### Table of volume per atom and density for crystals of space group I-4

The table below lists the volume per atom and density of 19 crystals of space group I-4, which I calculated with PET-MAD-S 1.6 in UPET 0.3.1. Note on the mean atomic mass: it follows from the formula and does not depend on the calculations.

```
crystal     mean atomic mass (u)  volume per atom (Å³)  density (g/cm³)
CdSO4                       34.7                  17.1              3.4
ZnGa2S4                     47.6                  21.0              3.8
Ga2CdS4                     54.3                  22.8              4.0
Li2AlGaTe4                  77.6                  30.0              4.3
Al4GaSb5                    78.6                  29.4              4.4
HgAl2Se4                    81.5                  26.1              5.2
AlGaAg2Se4                  78.5                  24.7              5.3
LiIn2CuTe4                 101.3                  31.5              5.3
NbZn2BAs4                   66.8                  20.7              5.4
YInAg2H8                    35.6                  10.9              5.4
Cd2GeSnAs4                  89.5                  26.8              5.5
Cu2ZnSnSe4                  78.4                  23.2              5.6
CuAg2AsSe4                  83.8                  24.4              5.7
Cu2HgSiSe4                  84.0                  22.7              6.1
HfGe5N8                     46.7                  11.9              6.5
ZnCdPb2As4                 111.5                  28.2              6.6
TiCrBi2O8                   53.8                  12.8              7.0
CuAuRe2O8                   63.4                  13.7              7.7
SiSnPb2Sb4                 131.0                  28.0              7.8
```

Of the crystals in the table, LiIn2CuTe4 has the largest volume per atom (31.5 Å³) and YInAg2H8 the smallest (10.9 Å³). There is a general tendency for the volume per atom to be larger when the mean atomic mass is higher. For Cu2HgSiSe4 and Li2AlGaTe4, the trend is reversed: Cu2HgSiSe4 has the higher mean atomic mass of the two (84.0 u and 77.6 u), but the volume per atom of Cu2HgSiSe4 (22.7 Å³) is smaller than that of Li2AlGaTe4 (30.0 Å³). A similar mean atomic mass does not imply a similar volume per atom, as ZnGa2S4 and HfGe5N8 show: their mean atomic masses are 47.6 u and 46.7 u, their volumes per atom 21.0 Å³ and 11.9 Å³. Of the crystals in the table, 3 contain oxygen. Their mean volume per atom is 14.5 Å³, while that of the others is 23.9 Å³.